### Density of states near the Fermi level and Fermi velocity of crystals of space group Pmm2

We ran LDA calculations in GPAW 26.7.0 for 12 crystals of space group Pmm2, and the table gives their density of states near the Fermi level and Fermi velocity. Before these calculations, the structures were relaxed with PBEsol. Unlike the other columns, the mean atomic mass comes from the formula and was not calculated.

\begin{tabular}{lrrr}
\hline
crystal & DOS within 0.2 eV of the Fermi level (states/eV per atom) & mean Fermi velocity (×10⁵ m/s) & mean atomic mass (u) \\
\hline
HgPbSeS & 0.2 & 6.4 & 129.7 \\
Ag3Sb & 0.3 & 9.6 & 111.3 \\
Co2AgIr & 1.2 & 2.3 & 104.5 \\
Ti2AuPd & 1.1 & 2.6 & 99.8 \\
InBSbAs & 0.5 & 6.7 & 80.6 \\
Ti2AgPd & 1.2 & 2.5 & 77.5 \\
CoCu2Ag & 0.9 & 2.9 & 73.5 \\
Co2NiAg & 1.2 & 2.3 & 71.1 \\
Ti2CuPd & 1.1 & 2.5 & 66.4 \\
Al2SbAs & 0.3 & 10.5 & 62.7 \\
KVTeO & 0.4 & 3.5 & 58.4 \\
KVSeO & 0.5 & 2.4 & 46.3 \\
\hline
\end{tabular}

There is a tendency for the Fermi velocity to be lower in crystals whose density of states near the Fermi level is higher. Compare Ti2AuPd with KVSeO. With 1.1 states/eV per atom, Ti2AuPd has a higher density of states near the Fermi level than KVSeO (0.5 states/eV per atom), and still its Fermi velocity of 2.6 ×10⁵ m/s is higher than that of KVSeO, which is 2.4 ×10⁵ m/s. Averaged over the 3 crystals that contain antimony, the Fermi velocity is 8.9 ×10⁵ m/s, against 3.0 ×10⁵ m/s for the rest.